The table lists the mean nearest-neighbour distance and surface energy of 7 films with (110) faces, calculated with SevenNet-0 in SevenNet.

```
crystal       crystal structure    film  mean nearest-neighbour distance (Å)  surface energy (J/m²)
Ni4W(110)                  I4/m  12.0 Å                                2.480                   2.27
SiO2(110)                rutile   9.0 Å                                1.750                   1.25
WB(110)                I4_1/amd   6.7 Å                                2.062                   2.22
TiRu(110)             CsCl type  10.9 Å                                2.579                   1.66
AlCuTe2(110)              I-42d   8.6 Å                                2.571                   0.31
MgZnO2(110)              P4/mmm   4.2 Å                                2.132                   0.74
Ga2FePt(110)             P4/mmm   6.3 Å                                2.580                   0.95
```

With 2.27 J/m², Ni4W(110) shows the highest surface energy. AlCuTe2(110) shows the lowest, with 0.31 J/m². The mean nearest-neighbour distance and the surface energy show no clear relation in this table.